## Tabulated ionisation energy, electron affinity and band gap of films that contain gallium

Listed below are 9 films that contain gallium together with their ionisation energy, electron affinity and band gap, as calculated with PBEsol using VASP.

| crystal | crystal structure | film | ionisation energy (eV) | electron affinity (eV) | band gap (eV) |
|---|---|---|---|---|---|
| VGaS4(110) | Cmcm | 5.6 Å | 4.69 | 3.80 | 0.887 |
| Ga3In2As4P(100) | I-4m2 | 8.2 Å | 4.92 | 3.99 | 0.932 |
| GaIn2N3(11-20) | P3m1 | 5.1 Å | 5.15 | 4.58 | 0.573 |
| AlGa2As3(010) | Imm2 | 6.0 Å | 5.23 | 5.05 | 0.186 |
| GaInN2(11-20) | R3m | 10.1 Å | 5.34 | 4.67 | 0.677 |
| GaAlP2(11-20) | P3m1 | 9.6 Å | 5.63 | 4.06 | 1.569 |
| Ga2Se3(0001) | P6_122 | 9.6 Å | 5.80 | 4.63 | 1.174 |
| Ga5B2N7(110) | – | 11 Å, B at the surface | 6.25 | 4.95 | 1.305 |
| LiGaS2(10-10) | P-3m1 | 18.3 Å | 6.27 | 4.98 | 1.297 |

Crystals with a larger electron affinity tend to have a higher ionisation energy as well. The trend does not hold for AlGa2As3(010) and Ga2Se3(0001). Although the electron affinity of AlGa2As3(010) is larger, at 5.05 eV compared with 4.63 eV, its ionisation energy is lower: 5.23 eV against 5.80 eV. Among these crystals, AlGa2As3(010) has the largest electron affinity, at 5.05 eV, and VGaS4(110) the smallest, at 3.80 eV.